## Volume per atom, formation energy and density of crystals of space group Cm

The volume per atom, formation energy and density in the following table were computed in VASP with r2SCAN, for 7 crystals of space group Cm.

```
crystal	volume per atom (Å³)	formation energy (eV/atom)	density (g/cm³)
TaV2N3	9.4	-1.341	9.6
ZrTi6C2N5	10.1	-1.715	5.5
Zr2Ta4WC7	11.5	-0.725	12.1
ZrHfNb2O8	13.2	-3.274	6.1
Ga4Sb2AsP	25.1	-0.295	5.2
Al3Sb2As	27.2	-0.352	4.1
SiSn3Pb2	34.4	0.162	6.4
```

Crystals with a larger volume per atom mostly have a higher formation energy as well. ZrHfNb2O8 and TaV2N3 go against this. The volume per atom of ZrHfNb2O8 is larger (13.2 Å³ against 9.4 Å³), but its formation energy is lower than that of TaV2N3 (−3.274 eV/atom against −1.341 eV/atom). Taking the 3 crystals that contain zirconium on their own, their volume per atom averages 11.6 Å³, against 24.0 Å³ for the rest.